## Density and band gap for a set of crystals of space group C222

Below, 6 crystals of space group C222 are listed together with their density and band gap. All values were computed in VASP 6.6.1 with LAK.

| crystal | density (g/cm³) | band gap (eV) |
|---|---|---|
| ZrHf3O8 | 7.351 | 4.96 |
| Hf3SnO8 | 7.725 | 4.82 |
| Hf3TiO8 | 7.304 | 3.56 |
| Al3SbAs2 | 3.780 | 1.56 |
| TiTa3Si8 | 7.734 | 0.00 |
| Ti2Si3Ge | 4.777 | 0.00 |

The density ranges from 3.780 g/cm³ for Al3SbAs2 to 7.734 g/cm³ for TiTa3Si8. Band gap and density do not appear to be related in any clear way here.